# Crystals that contain tantalum: band gaps

The band gaps given here for 13 crystals that contain tantalum are computed values. They come from HSEsol calculations carried out with the unnamed plane-wave code. Structural relaxation was done separately, using PBEsol. The mean atomic mass is given for reference. It is obtained from the formula, not from the calculations.

| crystal | structure | band gap (eV) | mean atomic mass (u) |
|---|---|---|---|
| TaCu3Te4 | P-43m | 1.7 | 110 |
| TaBiO4 | P-4m2 | 2.3 | 76 |
| TaNbN2 | Imm2 | 0.9 | 75 |
| TaNbRuN3 | Amm2 | 0.0 | 69 |
| TaCu3S4 | P-43m | 2.9 | 62 |
| Ba2ScTaO6 | P4/mmm | 2.4 | 60 |
| TiTaNbC3 | Imm2 | 0.0 | 60 |
| SrCaTa2O6 | I-42m | 0.0 | 59 |
| Ba2TaAlO6 | Fm-3m | 5.1 | 58 |
| TaNbO4 | Pmn2_1 | 0.0 | 56 |
| LaScTa2O8 | Cm | 4.9 | 56 |
| TiTaVC3 | Imm2 | 0.0 | 53 |
| TaAlO4 | Cmc2_1 | 4.8 | 45 |

- Ba2ScTaO6 and SrCaTa2O6 are almost equal in mean atomic mass. They are far apart in band gap: 2.4 eV against 0.0 eV. Their values of mean atomic mass are 60 u and 59 u.
- Knowing the mean atomic mass of a crystal in this table does not help predict its band gap.
- Splitting the table helps here. The 4 crystals that contain niobium average 0.2 eV in band gap, and the rest average 2.7 eV.